Maximum shift of a host atom, outward shift of the neighbours and maximum atomic spin moment of iron vacancies in crystals that contain platinum

We ran PBEsol calculations in the unnamed code on 10 iron vacancies in crystals that contain platinum, and what you see in the table are the resulting maximum shift of a host atom, outward shift of the neighbours and maximum atomic spin moment.

```
crystal     crystal structure                                                                 defect  max. shift of a host atom (Å)  mean outward shift of neighbours (Å)  max. spin moment of an atom (μB)
FeNiPt2                P4/mmm                                           Fe vacancy, cell of 31 atoms                          0.030                                 -0.01                              3.19
Fe2Ni3Pt3                Pmm2                             Fe vacancy (site 2 of 2), cell of 31 atoms                          0.084                                 -0.01                              3.03
FeNi2Pt                  Cmmm                                           Fe vacancy, cell of 31 atoms                          0.049                                 -0.01                              3.01
FeNi4Pd2Pt               Pmm2  Fe vacancy, −0.5% biaxial strain in the (010) plane, cell of 31 atoms                          0.116                                 -0.02                              2.88
Fe2NiPt                  Cmmm                                           Fe vacancy, cell of 31 atoms                          0.042                                 -0.01                              2.81
Fe7Pt                   Im-3m                            Fe vacancy (next to 8 Fe), cell of 31 atoms                          0.065                                 -0.07                              2.77
Fe12PdPt3              I4/mmm                   Fe vacancy (next to 8 Fe and 4 Pt), cell of 31 atoms                          0.100                                 -0.04                              2.75
Fe6CoPt                  R-3m            Fe vacancy (next to 3 Co, 10 Fe and 1 Pt), cell of 31 atoms                          0.113                                 -0.02                              2.74
Fe6PdPt                P4/mmm                             Fe vacancy (site 2 of 2), cell of 31 atoms                          0.103                                 -0.04                              2.73
Fe6AuPt                P4/mmm                   Fe vacancy (next to 8 Fe and 4 Pt), cell of 31 atoms                          0.034                                 -0.03                              2.71
```

So outward shift of the neighbours and maximum atomic spin moment tend to rise together, and a larger outward shift of the neighbours generally means a larger maximum atomic spin moment. Not every crystal fits, though. The Fe vacancy in Fe6AuPt has an outward shift of the neighbours of -0.03 Å against -0.07 Å for the Fe vacancy in Fe7Pt, but its maximum atomic spin moment, at 2.71 μB, is smaller than the 2.77 μB of the Fe vacancy in Fe7Pt. Averaged over the 5 crystals that contain nickel, the maximum atomic spin moment is 2.98 μB, while the others come to 2.74 μB.